The table lists 14 crystals that contain magnesium with their minimum optical phonon frequency and elastic constant C12, calculated with CHGNet 0.3.0 in the chgnet package.

```
crystal               structure  min. optical phonon at Γ (cm⁻¹)  C12 (GPa)
MgCd2HgO4                   R3m                             34.0       78.2
MgCdCo4O6                  P3m1                             31.0       82.1
Mg5CoO6                    P3m1                             64.0       86.3
Mg2Sn              antifluorite                            157.0       35.6
MgCoO2                     P3m1                             73.8       76.8
Mg3WPb3Sb2O14              P321                             39.2       56.7
MgCd2CuO4                   R3m                             34.7       74.9
MgCrO3         cubic perovskite                           −245.5      144.7
MgZnCd2O4                   R3m                             37.9       69.5
MgTaO3         cubic perovskite                           −275.3      105.1
MgCd2CoO4                   R3m                             37.7       65.1
Mg2Pd              antifluorite                            127.9       36.3
Mg2Ni              antifluorite                            153.6       31.2
MgCuO2                     P3m1                             68.1      108.7
```

As a rule, the minimum optical phonon frequency falls as the elastic constant C12 rises in this table. An exception is MgCuO2: its elastic constant C12 is higher than that of MgCd2CuO4 (108.7 GPa against 74.9 GPa), yet its minimum optical phonon frequency is higher (68.1 cm⁻¹ against 34.7 cm⁻¹). The highest minimum optical phonon frequency in the table is found for Mg2Sn (157.0 cm⁻¹), the lowest for MgTaO3 (−275.3 cm⁻¹). Split by whether they contain oxygen, the crystals give mean minimum optical phonon frequencies of −9.1 cm⁻¹ (11 crystals) and 146.2 cm⁻¹ (the rest). A negative value in the phonon frequency table is to be read as an imaginary frequency. This means the structure is not stable as given.